I calculated the band gaps of 7 crystals that contain sulfur with PBE, using GPAW, and collect the results in the table below. All calculations start from structures that I relaxed previously with r2SCAN. The mean atomic mass follows from the formula and does not depend on the calculations.

| crystal | band gap (eV) | mean atomic mass (u) |
|---|---|---|
| Hg4Te2SeS (P4/mmm) | 0.00 | 146.1 |
| HgPt2S3 (P-3m1) | 0.00 | 114.5 |
| Cd2SnSe2S (I4mm) | 0.00 | 88.9 |
| Zn4Se3S (P-43m) | 1.46 | 66.3 |
| Mg3CdTe2S2 (Cmm2) | 1.38 | 63.1 |
| LuVS4 (I4_1/amd) | 0.59 | 59.0 |
| Mg3Zn3Cd2S8 (Cmm2) | 2.20 | 46.9 |

The mean atomic mass and the band gap broadly run against each other in this table. A higher mean atomic mass usually comes with a smaller band gap. The trend breaks down for Zn4Se3S relative to LuVS4. Its mean atomic mass is higher, at 66.3 u against 59.0 u, but its band gap is larger, at 1.46 eV against 0.59 eV.